This table covers 14 point defects in crystals that contain silicon. It shows maximum shift of a host atom, outward shift of the neighbours and defect formation energy. Each value is a PET-MAD-S 1.6 result from UPET 0.3.1.

```
crystal,crystal structure,defect,max. shift of a host atom (Å),mean outward shift of neighbours (Å),defect formation energy (eV)
Si5GeC4,Cm,"C vacancy (site 4 of 4), cell of 29 atoms",1.30,-0.22,2.19
Si3Ge2C,I-4m2,"Si vacancy (next to 2 Ge and 2 Si), cell of 29 atoms",0.51,-0.33,1.64
VW4Si7Ge3,Cm,"Si vacancy (site 6 of 7), cell of 29 atoms",0.22,-0.04,1.99
NiSi,P2_13,"Si vacancy, cell of 31 atoms",0.11,0.06,-0.93
Si4Ge5Sn,Cm,"Sn-on-Ge antisite (site 4 of 5), cell of 30 atoms",0.14,0.13,0.48
ZrPtSi,Pnma,"Si-on-Pt antisite, cell of 24 atoms",0.17,-0.01,1.81
Si7C,Amm2,"C vacancy, cell of 31 atoms",0.45,0.15,1.47
TiSi,Pnma,"Si vacancy, cell of 31 atoms",0.15,-0.02,2.34
RuSi,CsCl type,"Si vacancy, cell of 31 atoms",0.08,0.05,1.20
Si2Ge5C5,Pm,"C-on-Si antisite (3-fold site), cell of 24 atoms",0.34,-0.04,3.83
Si5Sn,P-3m1,"Si vacancy (site 5 of 5), cell of 35 atoms",2.15,-0.59,1.26
Si8GeSn3,P31m,"Ge-on-Si antisite (next to 1 Ge, 2 Si and 1 Sn), cell of 36 atoms",0.05,0.04,-0.15
SiC,wurtzite,"C vacancy, cell of 35 atoms",0.07,0.03,4.58
Sr5Si3,I4/mcm,"Si vacancy (9-fold site), cell of 31 atoms",0.21,-0.14,1.80
```

As a rule, a larger outward shift of the neighbours goes with a smaller maximum shift of a host atom. Some crystals may not follow it. One exception is the C vacancy in Si7C compared with the Si vacancy in TiSi. The outward shift of the neighbours of the C vacancy in Si7C is larger (0.15 Å against -0.02 Å). Its maximum shift of a host atom, 0.45 Å, is still larger than the 0.15 Å of the Si vacancy in TiSi. Compare the two ends. The Si vacancy in Si5Sn shows the largest maximum shift of a host atom, 2.15 Å. The Ge-on-Si antisite in Si8GeSn3 shows the smallest maximum shift of a host atom, 0.05 Å. Neutral defects are considered. Atoms are exchanged with the pure elements when the energies are computed.